# Band gaps in crystals with the zinc-blende structure

Here we collect the band gaps of 13 crystals with the zinc-blende structure. The values come from calculations with PBE, run in GPAW. Before these calculations, the structures were relaxed with a different method, PBEsol. The mean atomic mass is set by the formula of each crystal. The calculations do not affect it.

| crystal | band gap (eV) | mean atomic mass (u) |
|---|---|---|
| BN | 4.5 | 12 |
| AlN | 3.2 | 20 |
| AlP | 1.6 | 29 |
| ZnO | 0.7 | 41 |
| BAs | 1.2 | 43 |
| ZnS | 2.2 | 49 |
| AlAs | 1.5 | 51 |
| BSb | 0.8 | 66 |
| CuBr | 0.3 | 72 |
| SiSn | 0.5 | 73 |
| TaC | 0.0 | 96 |
| ZnTe | 1.4 | 96 |
| HgS | 0.0 | 116 |

In most cases, a larger band gap comes with a lower mean atomic mass. An exception is AlAs. Its band gap of 1.5 eV is larger than the 0.7 eV of ZnO. Its mean atomic mass of 51 u is higher than the 41 u of ZnO. The series AlN 3.2 eV, AlP 1.6 eV, AlAs 1.5 eV changes one element down a group. Its band gap goes down at each step.